## Volume per atom, formation energy and density of crystals that contain silicon

This entry lists 16 crystals that contain silicon together with their volume per atom, formation energy and density, which I obtained from PET-OMat-S calculations in UPET 0.3.1. Unlike the other columns, the mean atomic mass needs no calculation, since the formula fixes it.

```
crystal       structure  mean atomic mass (u)  volume per atom (Å³)  formation energy (eV/atom)  density (g/cm³)
Si4GeC3           P-43m                    28                 12.86                      0.1853              3.6
HfVSi8C10            Cm                    29                 11.12                     -0.1155              4.3
VFeSi2             P2_1                    41                 12.22                     -0.4279              5.5
HfZn4Si2GeN8         P1                    43                 11.63                     -0.6919              6.1
VCoSi              Pnma                    46                 12.07                     -0.5946              6.3
ZrCo3Si4           Pmm2                    48                 12.99                     -0.3821              6.1
ZnSiAsP              Cc                    50                 20.70                     -0.2559              4.0
Ti2TaSiC2          P3m1                    55                 12.40                     -0.8075              7.3
Si7Ge4Sn3            Cm                    60                 24.28                      0.0884              4.1
SiSb           P6_3/mmc                    75                 26.96                      0.3358              4.6
HfTiSiGe             Pm                    82                 16.74                     -0.6714              8.1
PdPtSi2              Cc                    89                 15.20                     -0.6035              9.8
TaSiAs           P3_212                    95                 15.84                     -0.2185              9.9
Ti3Pt3SiGe2        P3m1                   100                 17.62                     -0.8989              9.4
ZrCo6Si2Pb4       P-6m2                   102                 15.87                      0.1640             10.7
SiSn2Pb5           P3m1                   163                 38.43                      0.2952              7.0
```

As a rule, a higher density goes with a higher mean atomic mass in this table. Compare HfZn4Si2GeN8 with Si7Ge4Sn3: the first has the higher density (6.1 g/cm³ against 4.1 g/cm³) and still the lower mean atomic mass (43 u against 60 u).

Si7Ge4Sn3 is less dense than HfZn4Si2GeN8 despite its heavier atoms, because each atom occupies more volume (24.28 Å³ against 11.63 Å³). The highest density here belongs to ZrCo6Si2Pb4, at 10.7 g/cm³. At the other end is Si4GeC3, with 3.6 g/cm³.